**Distance to the site's neighbours, maximum gap near the Fermi level and change in volume per atom in magnesium-doped crystals**

Using VASP 6.6.1 and PBEsol, I worked out the distance to the site's neighbours, maximum gap near the Fermi level and change in volume per atom of 16 magnesium-doped crystals. The results are gathered in the table.

```
crystal     crystal structure                                                             defect  mean distance to neighbours (Å)  max. gap near the Fermi level (eV)  change in volume (%)
KNbO3                     R3m                                         Mg-doped, cell of 35 atoms                             2.74                                 1.8                  -1.2
AlGa2In2P5                R3m                                         Mg-doped, cell of 30 atoms                             2.47                                 0.8                  -0.6
YScIn2N4                 Pmmm                                         Mg-doped, cell of 32 atoms                             2.33                                 0.2                  -2.0
ZnO                  wurtzite                                         Mg-doped, cell of 36 atoms                             1.97                                 0.8                   0.0
AlInAsP                  P3m1                                         Mg-doped, cell of 36 atoms                             2.56                                 0.8                   0.5
NaLiNb2O6                  R3                                         Mg-doped, cell of 40 atoms                             2.15                                 2.8                  -0.2
NaHO                   P2_1/m                                         Mg-doped, cell of 24 atoms                             2.44                                 1.9                  25.8
WO3                    P4/nmm                                         Mg-doped, cell of 32 atoms                             1.99                                 1.1                   1.3
Al4GeO8                  C2/m                                         Mg-doped, cell of 26 atoms                             2.04                                 3.8                   2.3
Ag2CO3                 P2_1/m                                         Mg-doped, cell of 36 atoms                             2.00                                 0.5                   0.5
LiAgCl2                  R-3m                                         Mg-doped, cell of 28 atoms                             2.49                                 2.1                   1.4
AlInP2                    R3m                                         Mg-doped, cell of 28 atoms                             2.53                                 1.4                   0.9
Al2GaIn3N6                 Cm                                         Mg-doped, cell of 36 atoms                             2.10                                 0.9                   1.2
Be2GaCuSe4              I-42m                                         Mg-doped, cell of 32 atoms                             2.52                                 1.3                   2.7
ZnN2O6                   Pa-3                                         Mg-doped, cell of 36 atoms                             2.10                                 3.3                   0.6
Al3GaAsP3                  Cm  Mg-doped, −1% biaxial strain in the (001) plane, cell of 32 atoms                             2.49                                 1.2                   0.7
```

I looked for a link between the distance to the site's neighbours and the maximum gap near the Fermi level in these crystals and did not find a clear one. If I sort the table by distance to the site's neighbours, Mg-doped KNbO3 comes out on top at 2.74 Å and Mg-doped ZnO at the bottom at 1.97 Å.